Table of crystals of space group C2/m that contain tellurium with volume per atom and lattice parameter b

Below are 12 crystals of space group C2/m that contain tellurium. Their volume per atom and lattice parameter b were calculated with SevenNet-0+D3(BJ). The program was SevenNet. The mean atomic mass is not a result of the calculations. It follows from the formula.

| crystal | volume per atom (Å³) | b (Å) | mean atomic mass (u) |
|---|---|---|---|
| Sr2MgTeO6 | 12.6 | 5.62 | 42 |
| Sr2CdTeO6 | 14.0 | 5.77 | 51 |
| Sr2CaTeO6 | 14.1 | 5.81 | 44 |
| Sb2Te2O | 26.2 | 4.18 | 103 |
| Sb4Te3S3 | 28.2 | 4.12 | 97 |
| BiSbTeSe2 | 28.9 | 4.17 | 123 |
| GaTe | 29.7 | 4.06 | 99 |
| Sb2Te3 | 30.6 | 4.17 | 125 |
| Bi2Sb2Te5Se | 31.7 | 4.27 | 138 |
| InBiTe3 | 31.8 | 4.30 | 141 |
| BiSbTe3 | 32.5 | 4.31 | 143 |
| Bi4Sb2Te9 | 32.8 | 4.33 | 149 |

Compare the lattice parameter b with the volume per atom. No clear pattern appears. Take the 3 crystals that contain strontium. Their lattice parameters b average 5.73 Å. The remaining crystals average 4.21 Å. The largest lattice parameter b in the table belongs to Sr2CaTeO6, at 5.81 Å. The smallest belongs to GaTe, at 4.06 Å.